Crystals of space group Cmcm: band gap and formation energy

Calculations with WC in SIESTA gave the band gap and formation energy of 13 crystals of space group Cmcm. The table shows the results. The formula alone gives the mean atomic mass. No calculation is needed for it. Whether every crystal here can be made is not shown by these calculations. Some have only been described on paper.

| crystal | mean atomic mass (u) | band gap (eV) | formation energy (eV/atom) |
|---|---|---|---|
| BaZnO2 | 58.68 | 2.289 | −2.233 |
| CaCuSO | 37.92 | 0.000 | −1.511 |
| Ca3VN3 | 30.46 | 0.565 | −1.430 |
| CaSn | 79.39 | 0.000 | −0.737 |
| VPb3N3 | 102.08 | 0.000 | −0.004 |
| CsCu2F3 | 52.83 | 1.118 | −1.556 |
| TlCdI3 | 139.50 | 1.964 | −0.808 |
| Pd2Pt | 135.97 | 0.000 | −0.023 |
| BaSbClO2 | 65.31 | 2.906 | −2.212 |
| SrZnO2 | 46.25 | 2.159 | −2.292 |
| BaBiClO2 | 82.75 | 3.154 | −2.137 |
| Ca2InN | 52.25 | 0.000 | −0.959 |
| Mg3VN3 | 23.70 | 0.541 | −1.129 |

A mean band gap of 2.783 eV holds for the 3 crystals that contain barium. The other crystals have a mean band gap of 0.635 eV. The band gap tends to fall as the formation energy rises. When the formation energy is higher, the band gap is mostly smaller. TlCdI3 and CaCuSO break the pattern. The formation energy is −0.808 eV/atom for TlCdI3 and −1.511 eV/atom for CaCuSO. The band gap is 1.964 eV for TlCdI3 and 0.000 eV for CaCuSO, so that of TlCdI3 is larger.